**Computed defect formation energy and gap between filled and empty levels of point defects in crystals that contain yttrium**

Calculations with PBE in CP2K give the defect formation energy and gap between filled and empty levels of 7 point defects in crystals that contain yttrium. The table collects the results.

```
crystal   crystal structure                                              defect  defect formation energy (eV)  gap between filled and empty levels (eV)
LaY2ScO6                 R3    Sc-on-Y antisite (site 2 of 2), cell of 40 atoms                         -0.13                                     4.254
YAl2N3                P-3m1                  Al-on-Y antisite, cell of 24 atoms                          0.56                                     1.207
YSc4InN6                 C2   In-on-Sc antisite (site 1 of 4), cell of 36 atoms                          4.74                                     0.974
Y2TaNbO8                 C2           O vacancy (site 4 of 4), cell of 23 atoms                          6.08                                     0.862
La2LuYO6               P3m1  O vacancy (next to 3 La and 1 Y), cell of 29 atoms                          6.45                                     0.750
Y4AsClO4               P2/m           Y vacancy (site 2 of 2), cell of 29 atoms                          6.08                                     0.342
YScInN3                Pmmm                    Y interstitial, cell of 25 atoms                          6.28                                     0.000
```

The gap between filled and empty levels and the defect formation energy tend to move in opposite directions. Where the gap between filled and empty levels is larger, the defect formation energy is mostly lower. Compare the O vacancy in La2LuYO6 and the Y vacancy in Y4AsClO4. The gap between filled and empty levels of the O vacancy in La2LuYO6 is larger, at 0.750 eV against 0.342 eV. Yet its defect formation energy is higher: 6.45 eV against 6.08 eV. Among these crystals, the gap between filled and empty levels of the Sc-on-Y antisite in LaY2ScO6 is largest, namely 4.254 eV. That of the Y interstitial in YScInN3 is smallest, namely 0.000 eV. Each defect is neutral. Its energy is stated for atoms exchanged with the pure elements.